Here you will find 8 crystals that contain oxygen, each with its mean nearest-neighbour distance, minimum direct gap and formation energy as calculated in Quantum ESPRESSO 7.5 at the PBEsol level.

| crystal | structure | mean nearest-neighbour distance (Å) | minimum direct gap (eV) | formation energy (eV/atom) |
|---|---|---|---|---|
| Al2O3 | R-3 | 1.855 | 5.839 | -3.03 |
| Ba2In2O5 | Pmm2 | 2.200 | 1.405 | -2.05 |
| Li3TaO4 | I4/mmm | 2.000 | 1.644 | -2.51 |
| HfPbO3 | cubic perovskite | 2.223 | 2.396 | -2.60 |
| ZrHfO4 | P4/nbm | 2.073 | 3.881 | -3.54 |
| VAlO4 | Cmcm | 1.738 | 3.155 | -2.67 |
| RbNaO | P4/nmm | 2.342 | 0.984 | -0.85 |
| LiAg7O4 | C2/m | 1.976 | 0.509 | -0.27 |

The highest formation energy belongs to LiAg7O4, and the lowest to ZrHfO4. A higher formation energy tends to come with a smaller minimum direct gap in this table. Al2O3 does not fit this tendency. Its formation energy is higher than that of ZrHfO4 (-3.03 eV/atom against -3.54 eV/atom), yet its minimum direct gap is larger (5.839 eV against 3.881 eV).